All values of formation energy and Young's modulus in this table come from PET-OMAD-S calculations performed with UPET 0.3.1 on 8 crystals of space group P4/mmm.

| crystal | formation energy (eV/atom) | Young's modulus (GPa) |
|---|---|---|
| Na2HgSI | -0.824 | 27.0 |
| LaPdPb2 | -0.449 | 55.5 |
| NaLiAl2Se4 | -0.715 | 86.3 |
| GaPt6Pb | -0.276 | 142.7 |
| Ta2Al5Ag | -0.130 | 185.5 |
| Ta3Al5 | -0.219 | 189.1 |
| TaAlRu2 | -0.660 | 319.9 |
| HfTiC2 | -0.905 | 394.5 |

Among these crystals, HfTiC2 has the highest Young's modulus, 394.5 GPa, and Na2HgSI the lowest Young's modulus, 27.0 GPa. No clear relation between the formation energy and the Young's modulus is apparent in this table.